## Crystals that contain manganese: volume per atom, density and maximum atomic spin moment

Calculations with PBEsol in VASP 6.6.1 were carried out for 13 crystals that contain manganese. The table lists the resulting volume per atom, density and maximum atomic spin moment.

| crystal | structure | volume per atom (Å³) | density (g/cm³) | max. spin moment of an atom (μB) |
|---|---|---|---|---|
| Mn3Ga | P6_3/mmc | 11.4 | 8.578 | 1.039 |
| Mn3GaFe3As | P-4m2 | 11.6 | 8.507 | 2.165 |
| Mn3Fe5 | Cmm2 | 10.7 | 8.602 | 2.176 |
| MnCoSb | I-4m2 | 15.9 | 8.195 | 3.280 |
| MnFeNi4Pd2 | P4/mmm | 11.9 | 9.714 | 3.465 |
| MnAlBi2O6 | R3 | 11.6 | 8.546 | 3.565 |
| MnCr2Se4 | C2/m | 18.6 | 6.059 | 3.841 |
| Mn2SnS4 | Cmmm | 18.8 | 4.508 | 4.066 |
| Rb2MnHgF6 | Fm-3m | 16.7 | 5.361 | 4.173 |
| MnPdF4 | Cmmm | 13.2 | 4.983 | 4.190 |
| Mn2GaAgSe4 | I-42m | 24.3 | 5.157 | 4.244 |
| MnCdSe2 | P3m1 | 26.4 | 5.122 | 4.298 |
| TiMn2O4 | spinel | 11.3 | 4.669 | 4.345 |

As a rule, where the density was higher, the maximum atomic spin moment was smaller. Against the tendency, MnFeNi4Pd2 shows a higher density than Mn3GaFe3As (9.714 g/cm³ vs. 8.507 g/cm³), while its maximum atomic spin moment is larger (3.465 μB vs. 2.165 μB). The tendency also failed for Mn2GaAgSe4 compared with Mn2SnS4. The density was higher for Mn2GaAgSe4, at 5.157 g/cm³ against 4.508 g/cm³ for Mn2SnS4, and yet the maximum atomic spin moment of Mn2GaAgSe4, at 4.244 μB, was larger than the 4.066 μB of Mn2SnS4. Averaged over the 3 crystals that contain iron, the density was 8.941 g/cm³. For the rest it was 6.118 g/cm³.